## Minimum direct gap and electron affinity of films with (100) faces

Below are 6 films with (100) faces with their minimum direct gap and electron affinity, all computed with LDA using SIESTA. Geometries come from an earlier relaxation with r2SCAN.

| crystal | crystal structure | film | minimum direct gap (eV) | electron affinity (eV) |
|---|---|---|---|---|
| ZnSiN2(100) | Pna2_1 | 7.9 Å | 2.196 | 3.488 |
| Ga2SeS(100) | Pmn2_1 | 9.3 Å | 1.434 | 4.251 |
| SiC(100) | C2/m | 14.9 Å | 0.946 | 3.780 |
| NaSbO3(100) | Pnma | 11.0 Å | 0.856 | 5.397 |
| GaIn3Te2Se2(100) | C2 | 12.2 Å | 0.681 | 4.587 |
| Sr4MgZnN4(100) | Cmmm | 10.8 Å | 0.196 | 2.526 |

The minimum direct gap ranges from 0.196 eV for Sr4MgZnN4(100) to 2.196 eV for ZnSiN2(100). No pattern connecting electron affinity and minimum direct gap emerges from this table.